In UPET, we ran PET-OMat-S+D3(BJ) calculations on 13 point defects in crystals that contain aluminium. The table holds the resulting distance to the site's neighbours, change in volume per atom and substitution energy.

```
crystal     crystal structure                                                                defect  mean distance to neighbours (Å)  change in volume (%)  substitution energy (eV)
Al2CdS4                spinel                                            In-doped, cell of 28 atoms                           2.5997                  2.24                     1.387
Al2AsP                    R3m  Pb-doped, +0.5% biaxial strain in the (0001) plane, cell of 28 atoms                           2.6698                  1.24                     1.921
Al6GaP7                    Cm                                            Hg-doped, cell of 42 atoms                           2.5171                  1.06                     2.108
AlN                  wurtzite                                            Sb-doped, cell of 72 atoms                           2.0208                  0.96                     6.168
Al6SbAsP4                  Cm                                            Se-doped, cell of 36 atoms                           2.5311                  0.59                    -0.008
Al5As2P3                  R3m                                            Ge-doped, cell of 40 atoms                           2.4407                  0.25                     1.762
Al2GaInP4                  Pm                                            Hg-doped, cell of 32 atoms                           2.4964                 -0.09                     1.283
GaAl3N4                 Pm-3m                                            Ti-doped, cell of 32 atoms                           2.0355                 -0.41                    -2.246
AlGaO3                    R3c                                            Ge-doped, cell of 40 atoms                           1.9415                 -0.43                     1.887
Al2InN3                  P3m1                                            Si-doped, cell of 36 atoms                           1.8110                 -0.76                     0.983
AlGa2SbAs2                 Cm                                            Ge-doped, cell of 36 atoms                           2.4423                 -1.19                     0.363
Al2SeS                  P-6m2                                             C-doped, cell of 32 atoms                           1.9871                 -2.10                     5.087
YAlN2                    R-3m                                            Zn-doped, cell of 28 atoms                           2.3119                 -2.41                     3.807
```

The change in volume per atom ranges from -2.41 % for Zn-doped YAlN2 to 2.24 % for In-doped Al2CdS4. On the whole, the change in volume per atom rises with the distance to the site's neighbours: where the distance to the site's neighbours is larger, the change in volume per atom is mostly larger too. Not every pair fits. Take Ge-doped AlGa2SbAs2 (distance to the site's neighbours 2.4423 Å, change in volume per atom -1.19 %) and Sb-doped AlN (distance to the site's neighbours 2.0208 Å, change in volume per atom 0.96 %): Ge-doped AlGa2SbAs2 has the larger distance to the site's neighbours, yet its change in volume per atom is smaller. Comparing Zn-doped YAlN2 with Ge-doped AlGaO3 gives another case of this kind. Of the two, Zn-doped YAlN2 has the larger distance to the site's neighbours (2.3119 Å, compared with 1.9415 Å), yet its change in volume per atom (-2.41 %) is smaller than that of Ge-doped AlGaO3 (-0.43 %). Sb-doped AlN and C-doped Al2SeS have nearly the same distance to the site's neighbours (2.0208 Å and 1.9871 Å), but their change in volume per atom differs clearly: 0.96 % against -2.10 %. The defect energies are for neutral defects, with atoms exchanged with the pure elements.